**Crystals of space group P2/m that contain tellurium compared by bulk modulus and lattice parameter a**

Using rVV10 in the unnamed code, we computed the bulk modulus and lattice parameter a of 8 crystals of space group P2/m that contain tellurium. The table summarizes what came out.

```
crystal,bulk modulus (GPa),a (Å)
Bi4Te4SeS,34.4,7.561
Sb4Te4SeS,35.7,7.399
HfPdTe4,37.4,6.194
Al2Si2TeS,37.6,6.698
BiSbTe3,34.0,7.698
AsPTe3,38.2,7.090
PtWTe4,45.2,5.979
As4Te4SeS,37.8,6.965
```

The largest lattice parameter a in the table belongs to BiSbTe3, and the smallest lattice parameter a belongs to PtWTe4. Sorting by bulk modulus and by lattice parameter a gives broadly opposite orders, since crystals with a higher bulk modulus tend to have a smaller lattice parameter a.

AsPTe3 and HfPdTe4 go against this tendency. The bulk modulus of AsPTe3 (38.2 GPa) is higher than that of HfPdTe4 (37.4 GPa), yet its lattice parameter a (7.090 Å) is larger than the lattice parameter a of HfPdTe4 (6.194 Å). The mean lattice parameter a is 7.308 Å among the 3 crystals that contain selenium and 6.732 Å among those that do not. A clean group trend appears in As4Te4SeS 6.965 Å, Sb4Te4SeS 7.399 Å, Bi4Te4SeS 7.561 Å: as one element moves down its group, the lattice parameter a rises step by step.